With the unnamed code, the maximum atomic spin moment and density of states at the Fermi level were computed at the r2SCAN level for 7 crystals that contain oxygen, which are collected in the following table. The crystal structures used here had been relaxed beforehand with PBE. Unlike the other columns, the mean atomic mass is determined by the composition alone and does not come from the calculations.

| crystal | max. spin moment of an atom (μB) | mean atomic mass (u) | DOS at the Fermi level (states/eV per atom) |
|---|---|---|---|
| ZnCuSn2O6 (R3) | 0.68 | 46 | 0.501 |
| RuPbO3 (cubic perovskite) | 1.27 | 71 | 0.252 |
| TiRuPb2O6 (I4/m) | 1.13 | 66 | 0.251 |
| TiRuPb2O6 (Fm-3m) | 1.13 | 66 | 0.238 |
| Ca2TiRuO6 (Fm-3m) | 1.13 | 33 | 0.207 |
| RbYCr2O6 (P4/mmm) | 1.72 | 37 | 0.200 |
| CsYCr2O6 (P4/mmm) | 1.77 | 42 | 0.181 |

Of all entries, CsYCr2O6 has the largest maximum atomic spin moment, at 1.77 μB, and ZnCuSn2O6 the smallest, at 0.68 μB. Crystals with a higher density of states at the Fermi level tend to have a smaller maximum atomic spin moment. An exception to this tendency is RuPbO3: its density of states at the Fermi level is higher than that of TiRuPb2O6 (Fm-3m) (0.252 states/eV per atom against 0.238 states/eV per atom), yet its maximum atomic spin moment is larger (1.27 μB against 1.13 μB).